This table gives the band gap, formation energy and lattice parameter b for 14 crystals of space group Pm that contain tellurium. The values come from calculations with rVV10, done in VASP 6.6.1.

| crystal | band gap (eV) | formation energy (eV/atom) | b (Å) |
|---|---|---|---|
| HfTiTe6 | 0.0 | -0.483 | 3.880 |
| HfMoTe4 | 0.0 | -0.402 | 3.759 |
| ReMoTe4 | 0.0 | -0.026 | 3.548 |
| MoTeO6 | 0.0 | -1.356 | 3.849 |
| ZrMo3Te8 | 0.0 | -0.259 | 3.590 |
| ZrWMo2Te8 | 0.0 | -0.216 | 3.597 |
| WMoTe4 | 0.0 | -0.082 | 3.565 |
| Ge4TeSeSO | 0.4 | -0.421 | 3.767 |
| Ge4Te3S | 0.4 | -0.162 | 4.183 |
| Pb4TeSeS2 | 0.5 | -0.542 | 4.408 |
| Sn4TeSeS2 | 0.5 | -0.464 | 4.219 |
| Pb4Te2SeS | 0.5 | -0.470 | 4.507 |
| Sn4Te2SeS | 0.6 | -0.378 | 4.341 |
| Ge4Te2SeS | 0.7 | -0.180 | 4.070 |

Most crystals with a larger band gap also have a larger lattice parameter b. The rule is not strict. Compare Ge4Te2SeS with Pb4TeSeS2. The band gap is larger for Ge4Te2SeS (0.7 eV) than for Pb4TeSeS2 (0.5 eV). Still, the lattice parameter b of Ge4Te2SeS is smaller, at 4.070 Å against 4.408 Å.